**Computed density and volume per atom for crystals of space group P-3m1**

This table gathers density and volume per atom for 13 crystals of space group P-3m1. All of them came from PET-MAD-S 1.6 calculations run in UPET.

| crystal | density (g/cm³) | volume per atom (Å³) |
|---|---|---|
| Ta3SiB2 | 12.1 | 13.6 |
| Ca3P2 | 2.3 | 26.5 |
| Li2AuCl3 | 4.8 | 18.3 |
| In2O3 | 7.4 | 12.4 |
| Ta3C2 | 14.7 | 12.8 |
| Ti2Mo | 6.5 | 16.4 |
| HfNbP2 | 8.1 | 17.1 |
| CoCuSn2 | 8.5 | 17.6 |
| ZnBe2N2 | 4.8 | 7.7 |
| InAg3 | 9.6 | 18.9 |
| TiNb2C3 | 6.8 | 10.9 |
| Ac2PH2Br | 7.0 | 22.4 |
| TaNb3Mo2 | 10.5 | 17.2 |

There was no obvious pattern connecting the volume per atom to the density in this set. Density equals the mean atomic mass divided by the volume per atom. With the mass in u and the volume in Å³, multiplying by 1.6605 gave the density in g/cm³. For the 3 crystals that contain phosphorus, the average volume per atom was 22.0 Å³. The remaining crystals averaged 14.6 Å³. The largest volume per atom belonged to Ca3P2 (26.5 Å³), the smallest to ZnBe2N2 (7.7 Å³).